Table of band gap, ionisation energy and electron affinity for films that contain aluminium

Each row gives one of 6 films that contain aluminium, with the band gap, ionisation energy and electron affinity calculated with PBE+D3(BJ) in SIESTA. Before these calculations, the structures had been relaxed with LDA.

\begin{tabular}{lrrrrr}
\hline
crystal & crystal structure & film & band gap (eV) & ionisation energy (eV) & electron affinity (eV) \\
\hline
AlGaO3(11-20) & R3c & 7.3 Å & 2.4 & 6.959 & 4.6 \\
AlAs(10-10) & wurtzite & 3.4 Å & 2.6 & 5.530 & 3.0 \\
AlP(10-10) & wurtzite & 16.6 Å & 1.8 & 5.528 & 3.7 \\
AlB3As2P2(11-20) & R3m & 3.4 Å & 1.5 & 5.444 & 4.0 \\
Al3In2As3P2(11-20) & R3m & 8.1 Å & 1.2 & 5.200 & 4.0 \\
Al3GaSbAs3(010) & Cm & 10.2 Å & 0.6 & 4.948 & 4.3 \\
\hline
\end{tabular}

Crystals with a higher ionisation energy tend to have a larger band gap, though not in every case. One exception is AlGaO3(11-20). It has a higher ionisation energy than AlAs(10-10), 6.959 eV against 5.530 eV, but a smaller band gap, 2.4 eV against 2.6 eV. The band gap ranges from 0.6 eV for Al3GaSbAs3(010) to 2.6 eV for AlAs(10-10).